## Overview of band gap and electron affinity for films with (110) faces

For 8 films with (110) faces we calculated the band gap and electron affinity with HSE06 in the unnamed code, and the results are in the table below.

```
crystal,crystal structure,film,band gap (eV),electron affinity (eV)
Ga2GeTe(110),I-42d,16.8 Å,1.1,3.80
CuBSe2(110),I-42d,7.4 Å,2.2,3.57
CdSn4Se5(110),I4/m,13.2 Å,0.9,3.55
In2GeTe(110),I-42d,4.5 Å,1.8,3.52
Cu2SiS3(110),Cmc2_1,10.9 Å,2.5,3.50
ZnBeTe2(110),I-42d,4.1 Å,3.5,2.62
SrGeF6(110),Fm-3m,5.9 Å,7.6,2.56
HfO2(110),P2_1/c,10.8 Å,5.3,1.54
```

On the whole, the electron affinity and the band gap move in opposite directions: a larger electron affinity tends to come with a smaller band gap. Ga2GeTe(110) and CdSn4Se5(110) go the other way. Although the electron affinity of Ga2GeTe(110) (3.80 eV) is larger than that of CdSn4Se5(110) (3.55 eV), the band gap of Ga2GeTe(110) (1.1 eV) is larger than that of CdSn4Se5(110) (0.9 eV). The largest electron affinity in the table belongs to Ga2GeTe(110) (3.80 eV), the smallest electron affinity to HfO2(110) (1.54 eV).